Calculations with SevenNet-0 in SevenNet supplied the substitution energy and change in volume per atom shown for the 10 point defects in crystals that contain copper in this table.

```
crystal      crystal structure                                                               defect  substitution energy (eV)  change in volume (%)
Sr2CuAsO6                Fm-3m                                           In-doped, cell of 40 atoms                      2.38                 3.067
Al6CuAg                 P4/mmm                                           Fe-doped, cell of 32 atoms                     -0.73                -1.290
LiAl10CuO16               P2/m                                           Zn-doped, cell of 28 atoms                      3.18                 1.419
Ca3Zn2Cu2P4              P-3m1                                           Si-doped, cell of 33 atoms                      1.57                 0.724
Cu2O                     Pn-3m                                            N-doped, cell of 24 atoms                      2.32                -0.881
NbCuWMo                  F-43m                                           Pd-doped, cell of 32 atoms                     -0.65                 0.725
ZnCuO2                    P3m1                                            P-doped, cell of 36 atoms                      1.64                 1.674
Ti2GaCuO6                   R3                                           Hg-doped, cell of 40 atoms                      3.18                 3.776
GaInCu2O4                P-3m1                                           Si-doped, cell of 32 atoms                     -1.10                -1.799
MgCu2                     R-3m  In-doped, −1.5% biaxial strain in the (111) plane, cell of 24 atoms                      0.23                 0.342
```

Of the crystals in the table, Hg-doped Ti2GaCuO6 has the largest change in volume per atom, at 3.776 %, and Si-doped GaInCu2O4 has the smallest, at -1.799 %. There is a broad tendency for the change in volume per atom to follow the substitution energy, so that a higher substitution energy mostly comes with a larger change in volume per atom. Not every pair follows it, however. For N-doped Cu2O the substitution energy is 2.32 eV and for Pd-doped NbCuWMo it is -0.65 eV, so N-doped Cu2O has the higher substitution energy, but its change in volume per atom of -0.881 % is smaller than the 0.725 % found for Pd-doped NbCuWMo. The defect energies are for neutral defects, where atoms are exchanged with the pure elements.